### Calculated mean nearest-neighbour distance and work function of films with (110) faces

Calculations with r2SCAN in VASP gave the mean nearest-neighbour distance and work function of 9 films with (110) faces. These values are collected in the table.

| crystal | crystal structure | film | mean nearest-neighbour distance (Å) | work function (eV) |
|---|---|---|---|---|
| YIr(110) | CsCl type | 4.8 Å | 2.8026 | 3.5 |
| ZnRu2Ge(110) | P4/mmm | 4.2 Å | 2.5817 | 4.7 |
| KHg2(110) | Imma | 10.8 Å | 3.2109 | 2.7 |
| TaTe4(110) | P4/mcc | 13.8 Å | 2.8460 | 4.0 |
| ZrHfSi2(110) | P4/mmm | 5.3 Å | 2.7038 | 4.6 |
| Cs2WCl6(110) | Fm-3m | 3.6 Å | 2.6218 | 4.0 |
| BSb(110) | zinc blende | 5.5 Å | 2.2497 | 5.3 |
| ZrCoSb(110) | half-Heusler | 6.5 Å | 2.5334 | 4.0 |
| Al3Ru2(110) | I4/mmm | 4.3 Å | 2.5361 | 4.6 |

Where the work function is larger, the mean nearest-neighbour distance is mostly smaller. ZrHfSi2(110) and ZrCoSb(110) break the tendency. With 4.6 eV, the work function of ZrHfSi2(110) is larger than the 4.0 eV of ZrCoSb(110). Its mean nearest-neighbour distance, 2.7038 Å, is larger than the 2.5334 Å of ZrCoSb(110). The mean nearest-neighbour distance is largest for KHg2(110) and smallest for BSb(110). The values are 3.2109 Å and 2.2497 Å.